A table of net spin moment per atom and degree of spin polarisation near the Fermi level for crystals that contain oxygen

The net spin moment per atom and degree of spin polarisation near the Fermi level shown below were not measured but calculated, with PBE in PySCF, for 8 crystals that contain oxygen. One column needs no calculation at all: the mean atomic mass comes straight from the formula of each crystal.

| crystal | net moment per atom (μB) | mean atomic mass (u) | degree of spin polarisation (%) |
|---|---|---|---|
| CrMoO6 (P4/mmm) | 0.0 | 30 | 37 |
| LaFeO3 (cubic perovskite) | 0.7 | 49 | 51 |
| VO2 (rutile) | 0.3 | 28 | 99 |
| BaRuO3 (cubic perovskite) | 0.3 | 57 | 2 |
| Ca2NbFeO6 (P4/mmm) | 0.4 | 32 | 37 |
| NdO (zinc blende) | 2.0 | 80 | 100 |
| NdO (P6_3/mmc) | 1.9 | 80 | 83 |
| TbO (rock salt) | 3.1 | 87 | 18 |

The mean atomic mass and the net spin moment per atom generally go up together here: where the mean atomic mass is higher, the net spin moment per atom is usually larger too. The comparison of BaRuO3 with Ca2NbFeO6 goes against the trend. Although BaRuO3 has the higher mean atomic mass of the two, 57 u rather than 32 u, its net spin moment per atom is smaller: 0.3 μB against 0.4 μB. Reading down the column, we find that the net spin moment per atom is largest for TbO, at 3.1 μB, and smallest for CrMoO6, at 0.0 μB.